**Crystals of space group P3m1: shear modulus, mean nearest-neighbour distance, Poisson's ratio and longitudinal speed of sound**

For 7 crystals of space group P3m1, shear modulus, mean nearest-neighbour distance, Poisson's ratio and longitudinal speed of sound were computed at the r2SCAN level with GPAW 26.7.0, as listed below.

```
crystal     shear modulus (GPa)  mean nearest-neighbour distance (Å)  Poisson's ratio  longitudinal speed of sound (km/s)
Zn3HgSeS3                 26.83                                 2.38            0.326                               4.370
Ga3SbAs2                  40.36                                 2.49            0.242                               4.702
Al3In3As5P                36.39                                 2.49            0.273                               5.050
ZnCd2Se3                  18.29                                 2.55            0.350                               3.805
Hg3TeSeS                  12.58                                 2.66            0.378                               2.902
Ga2InSb3                  28.15                                 2.69            0.259                               3.939
ZnCd2Te3                  16.78                                 2.73            0.327                               3.385
```

The mean nearest-neighbour distance and the longitudinal speed of sound tend to move in opposite directions across the table. Compare Al3In3As5P with Zn3HgSeS3: mean nearest-neighbour distance 2.49 Å and 2.38 Å, longitudinal speed of sound 5.050 km/s and 4.370 km/s. Here the larger mean nearest-neighbour distance comes with the higher longitudinal speed of sound. ZnCd2Te3 has the largest mean nearest-neighbour distance in the table, 2.73 Å, and Zn3HgSeS3 the smallest, 2.38 Å.